## Table of band gap and volume per atom for crystals that contain magnesium

This table collects calculated band gap and volume per atom for 12 crystals that contain magnesium, obtained with MS2 in GPAW 26.7.0. The mean atomic mass follows from the chemical formula alone.

```
crystal               band gap (eV)  mean atomic mass (u)  volume per atom (Å³)
Mg3Te2Se (P3m1)                2.54                  67.8                 31.11
MgS (rock salt)                3.42                  28.2                 17.46
Mg2Pb (antifluorite)           0.00                  85.3                 26.61
MgH2 (fluorite)                0.00                   8.8                  8.73
LiMg2Au (Heusler)              0.00                  63.1                 17.40
MgGeAs2 (I-42d)                1.27                  61.7                 24.67
Mg4SiGe (P4/mmm)               0.26                  33.0                 21.28
Mg4TeSeS2 (Cm)                 2.56                  46.0                 25.97
LaMg (CsCl type)               0.00                  81.6                 30.58
MgCd2SeS2 (P3m1)               1.86                  65.4                 25.51
MgCdSeS (R3m)                  2.13                  61.9                 25.62
MgTe (NiAs type)               1.12                  76.0                 25.94
```

The largest volume per atom in the table belongs to Mg3Te2Se, at 31.11 Å³, and the smallest to MgH2, at 8.73 Å³. Crystals with a larger volume per atom tend to have a higher mean atomic mass. Compared with LiMg2Au, Mg4TeSeS2 goes against the tendency. Its volume per atom is larger (25.97 Å³ against 17.40 Å³), but its mean atomic mass is lower (46.0 u against 63.1 u). Although MgS and LiMg2Au are close in volume per atom (17.46 Å³ against 17.40 Å³), their mean atomic masses are 28.2 u and 63.1 u. For the 3 crystals that contain tellurium, the mean volume per atom is 27.67 Å³, against 21.98 Å³ for the rest.